The table below lists the band gap and ionisation energy of 9 films that contain bromine. All values were calculated with r2SCAN in VASP. All crystals had first been relaxed with PBEsol, and these structures were then used for the calculations.

```
crystal	crystal structure	film	band gap (eV)	ionisation energy (eV)
InBr(010)	Cmcm	18.1 Å	1.2	4.39
In2IBr(010)	Amm2	11.6 Å	1.5	5.02
CsKBr2(11-20)	–	7 Å, Cs at the surface	4.6	5.68
Tl2BrCl(11-20)	R-3m	9.1 Å	3.3	5.73
CsBr(001)	rock salt	3.6 Å	4.9	5.77
CsK3Tl2Br6(11-20)	–	7 Å, Tl at the surface	3.8	5.92
NaBr(110)	rock salt	12.5 Å	4.5	6.26
AgBr(11-20)	wurtzite	8.7 Å	2.1	6.33
Sc2BiSeBrO3(101)	–	7 Å, Se at the surface	2.9	6.52
```

Within this set of crystals, band gap and ionisation energy showed no clear connection. The ionisation energy ranged from 4.39 eV for InBr(010) to 6.52 eV for Sc2BiSeBrO3(101).